### Results for point defects in crystals that contain tungsten: density of states near the Fermi level and defect formation energy

For each of 10 point defects in crystals that contain tungsten, the workflow calculated the density of states near the Fermi level and defect formation energy with PBEsol, using GPAW. The results are collected in the following table.

```
crystal    crystal structure                                                            defect  DOS within 0.4 eV of the Fermi level (states/eV per atom)  defect formation energy (eV)
W3MoSi7Ge                 Cm                  Mo-on-W antisite (site 1 of 3), cell of 36 atoms                                                        0.1                         -0.51
W2MoN3                 P-6m2                         N vacancy (next to 6 W), cell of 23 atoms                                                        0.5                          0.59
WSiC2                 P6_3mc                                W-on-Si antisite, cell of 32 atoms                                                        0.4                          1.48
W2Si3Ge                 Cmmm                       W vacancy (next to 10 Si), cell of 23 atoms                                                        0.2                          3.48
WSiGe                   Cmcm                               Ge-on-Si antisite, cell of 36 atoms                                                        0.2                          0.58
WMoN2               P6_3/mmc                                       N vacancy, cell of 31 atoms                                                        0.4                          1.33
WS3                     Imma                         S vacancy (3-fold site), cell of 31 atoms                                                        0.5                          1.98
NbWSe2S2                   –  Se-on-S antisite (next to 1 Nb and 2 W), sheet, cell of 36 atoms                                                        0.5                          0.39
W3MoSi8                 P2/m                        Si vacancy (site 3 of 4), cell of 23 atoms                                                        0.4                          3.02
W2C                     Pbcn                                  C interstitial, cell of 25 atoms                                                        0.5                          1.84
```

The highest defect formation energy in this set belongs to the W vacancy in W2Si3Ge (3.48 eV), and the lowest defect formation energy belongs to the Mo-on-W antisite in W3MoSi7Ge (-0.51 eV). In this table, density of states near the Fermi level and defect formation energy show no clear relation to each other.

The defect energies are for neutral defects, where atoms are exchanged with the pure elements.